The table below gives the outward shift of the neighbours, maximum shift of a host atom and defect formation energy for 10 point defects in crystals that contain tin. All numbers come from r2SCAN calculations run in the unnamed code.

\begin{tabular}{lrrrrr}
\hline
crystal & crystal structure & defect & mean outward shift of neighbours (Å) & max. shift of a host atom (Å) & defect formation energy (eV) \\
\hline
Ge2Sn3 & R-3m & Ge-on-Sn antisite (next to 3 Ge and 1 Sn), cell of 30 atoms & -0.134 & 0.2 & 0.2 \\
Si2Ge3Sn & P3m1 & Sn-on-Ge antisite (site 2 of 6), cell of 48 atoms & 0.111 & 0.2 & 0.2 \\
Si2Ge3SnN8 & Pm & Sn-on-Ge antisite (site 1 of 3), cell of 42 atoms & 0.148 & 0.3 & 0.8 \\
BeCdSn2As4 & I-42m & Be vacancy, cell of 31 atoms & -0.149 & 0.2 & 2.2 \\
SnPb3Se4 & Pm-3m & Sn-on-Se antisite (next to 4 Pb and 2 Sn), cell of 32 atoms & 0.035 & 0.0 & 2.5 \\
CdCu2SnS4 & I-42m & Cd-on-S antisite, cell of 32 atoms & 0.299 & 0.6 & 2.6 \\
SnPb5Se2S4 & Cmmm & S-on-Pb antisite (site 3 of 3), cell of 24 atoms & 0.117 & 0.3 & 3.1 \\
Cd3Cu2Sn3O8 & C2 & O vacancy (next to 1 Cu and 1 Sn), cell of 31 atoms & -0.344 & 0.6 & 3.3 \\
SiGe2SnO8 & C2/m & O vacancy (next to 2 Ge and 1 Sn), cell of 35 atoms & -0.129 & 0.5 & 4.5 \\
TaSnS2 & P6\_3/mmc & Ta vacancy, cell of 31 atoms & -0.004 & 0.1 & 4.6 \\
\hline
\end{tabular}

The largest outward shift of the neighbours in the table belongs to the Cd-on-S antisite in CdCu2SnS4 (0.299 Å). The smallest outward shift of the neighbours belongs to the O vacancy in Cd3Cu2Sn3O8 (-0.344 Å). I could not find a clear trend between the defect formation energy and the outward shift of the neighbours in this table. A mean outward shift of the neighbours of 0.137 Å is found for the 3 crystals that contain sulfur. The remaining crystals give a mean of -0.066 Å. Two conditions apply to the defects. They are neutral. Their energies are taken relative to the pure elements, with which atoms are exchanged.